We report here the surface energy and mean nearest-neighbour distance of 9 films that contain aluminium, each calculated with SevenNet-l3i5+D3(BJ) in SevenNet.

```
crystal         crystal structure    film  surface energy (J/m²)  mean nearest-neighbour distance (Å)
LiAlO2(001)              P4_12_12   4.7 Å                  1.936                                 1.75
ScAlO3(001)                  C2/m  11.5 Å                  1.863                                 1.82
Al2O3(100)                   Pbcn  14.2 Å                  1.800                                 1.85
ScAl3N4(010)                   Cm   6.5 Å                  2.107                                 1.86
Ga3AlN4(010)                   Cm   6.4 Å                  2.139                                 1.87
AlCuNCl(11-20)               P3m1   4.9 Å                  1.172                                 1.93
AlGaBP3(010)                 Imm2   5.4 Å                  1.234                                 2.13
GaAlP2(11-20)                 R3m   3.9 Å                  0.940                                 2.31
AlIn2AsP2(010)                 Cm   8.2 Å                  0.841                                 2.43
```

Of all entries, AlIn2AsP2(010) has the largest mean nearest-neighbour distance (2.43 Å) and LiAlO2(001) the smallest (1.75 Å). Across the table, surface energy and mean nearest-neighbour distance broadly move in opposite directions. One departure from this trend involves Ga3AlN4(010) and ScAlO3(001): although the surface energy of Ga3AlN4(010) is higher (2.139 J/m² versus 1.863 J/m²), its mean nearest-neighbour distance, 1.87 Å, is larger than that of ScAlO3(001), 1.82 Å.